## Computed interlayer binding energy and band gap of some sheets that contain selenium

The table collects calculated interlayer binding energy and band gap for 8 sheets that contain selenium. The method was LDA, and the program Quantum ESPRESSO.

| crystal | form | binding energy of the two layers (J/m²) | band gap (eV) |
|---|---|---|---|
| NbSe2 | turned 180°, Se over a hollow | 0.35 | 0.0 |
| NbTeSe | turned 180°, Se over a hollow | 0.36 | 0.0 |
| ZrSeS | turned 180°, S over Zr | 0.19 | 0.4 |
| PtSe2 | turned 180°, Se over a deeper Se | 0.28 | 0.4 |
| SnSe2 | turned 180°, Se over Se | 0.07 | 0.5 |
| MoTeSe | parallel, Se over a hollow | 0.22 | 0.7 |
| MoSe2 | parallel, Se over a hollow | 0.22 | 1.1 |
| WSe2 | turned 180°, Se over a hollow | 0.16 | 1.4 |

As a rule, though not always, the crystals whose interlayer binding energy is higher are those whose band gap is smaller. Not every pair fits, however. For MoSe2 and SnSe2 the interlayer binding energy is 0.22 J/m² and 0.07 J/m², and the band gap is 1.1 eV and 0.5 eV, so the higher interlayer binding energy here goes with the larger band gap.